Results for arsenic-doped crystals: density of states near the Fermi level and substitution energy

Using the unnamed code with PBEsol, we obtained the density of states near the Fermi level and substitution energy of 20 arsenic-doped crystals, listed in the table below.

```
crystal     crystal structure                      defect  DOS within 0.4 eV of the Fermi level (states/eV per atom)  substitution energy (eV)
Si4GeC3                  Amm2  As-doped, cell of 32 atoms                                                       0.11                    −0.657
Si3C                       Pm  As-doped, cell of 24 atoms                                                       0.17                     1.313
Si3GeC2                Cmc2_1  As-doped, cell of 24 atoms                                                       0.19                     0.207
GeSn                     P3m1  As-doped, cell of 24 atoms                                                       0.20                     0.210
Cu2GeS3                  Imm2  As-doped, cell of 30 atoms                                                       0.22                     1.316
PtSi                     Pnma  As-doped, cell of 32 atoms                                                       0.26                     1.296
Pt2SiGe                Pmc2_1  As-doped, cell of 32 atoms                                                       0.27                     0.803
HfN                 rock salt  As-doped, cell of 54 atoms                                                       0.29                     5.331
Ti3SiC2              P6_3/mmc  As-doped, cell of 48 atoms                                                       0.31                    −0.249
CuAu2Sn3                P-3m1  As-doped, cell of 36 atoms                                                       0.34                     0.577
MoN                  P6_3/mmc  As-doped, cell of 32 atoms                                                       0.39                     3.475
Re3SnTe4S4                R3m  As-doped, cell of 48 atoms                                                       0.41                     1.019
YPt2Ge2                  Cmme  As-doped, cell of 30 atoms                                                       0.51                     0.300
Zr5Si3               P6_3/mcm  As-doped, cell of 32 atoms                                                       0.54                    −0.598
TiFe4Si3               P4/mmm  As-doped, cell of 32 atoms                                                       0.60                     1.971
Ta2Si                  I4/mcm  As-doped, cell of 24 atoms                                                       0.60                     0.881
FeSi                CsCl type  As-doped, cell of 32 atoms                                                       0.62                     2.129
Ba5Sn3                 I4/mcm  As-doped, cell of 32 atoms                                                       0.62                    −0.642
Nb5Si3               P6_3/mcm  As-doped, cell of 32 atoms                                                       0.66                     0.050
Ru                        hcp  As-doped, cell of 36 atoms                                                       0.83                     0.706
```

Knowing the substitution energy of a crystal here says little about its density of states near the Fermi level. The pure elements serve as the source and sink of atoms for the defect energies, and the defects carry no charge.